## Mean nearest-neighbour distance, effective hole mass and shear modulus in a set of crystals that contain tantalum

We list 12 crystals that contain tantalum in the table below. Each row shows the mean nearest-neighbour distance, effective hole mass and shear modulus of one crystal. These values were computed with PBEsol in the unnamed code.

<table>
<tr><th>crystal</th><th>structure</th><th>mean nearest-neighbour distance (Å)</th><th>hole mass (mₑ)</th><th>shear modulus (GPa)</th></tr>
<tr><td>BaTaAlPbO6</td><td>F-43m</td><td>2.119</td><td>0.842</td><td>101.2</td></tr>
<tr><td>Mg2TaSb3O12</td><td>Cmm2</td><td>1.993</td><td>1.565</td><td>94.6</td></tr>
<tr><td>YTaO4</td><td>P2_1</td><td>2.033</td><td>1.849</td><td>87.0</td></tr>
<tr><td>LiTaTeO6</td><td>Imma</td><td>1.998</td><td>1.299</td><td>83.6</td></tr>
<tr><td>LiTa2CuO6</td><td>R-3</td><td>1.980</td><td>2.306</td><td>74.1</td></tr>
<tr><td>YScTa2O8</td><td>C2</td><td>1.952</td><td>1.982</td><td>70.8</td></tr>
<tr><td>Ta3VO10</td><td>P1</td><td>1.838</td><td>3.945</td><td>68.3</td></tr>
<tr><td>TaSbO5</td><td>Pm</td><td>1.920</td><td>1.973</td><td>68.1</td></tr>
<tr><td>Ba5Ta2Nb2O15</td><td>P-3m1</td><td>2.088</td><td>1.451</td><td>64.2</td></tr>
<tr><td>TaNbV2O10</td><td>Pm</td><td>1.773</td><td>2.388</td><td>47.2</td></tr>
<tr><td>RbLiTaNbO6</td><td>R3m</td><td>1.997</td><td>1.551</td><td>44.6</td></tr>
<tr><td>Li2TaNbSe6</td><td>R3</td><td>2.481</td><td>0.347</td><td>13.2</td></tr>
</table>

As a rule, a larger effective hole mass goes with a smaller mean nearest-neighbour distance in this table. YTaO4 and RbLiTaNbO6 go against this tendency. The effective hole mass of YTaO4 is larger, at 1.849 mₑ against 1.551 mₑ. Yet its mean nearest-neighbour distance is larger, at 2.033 Å against 1.997 Å. The effective hole mass ranges from 0.347 mₑ for Li2TaNbSe6 to 3.945 mₑ for Ta3VO10. Calculations of this kind do not show whether these crystals can be made. Some of them exist only on paper.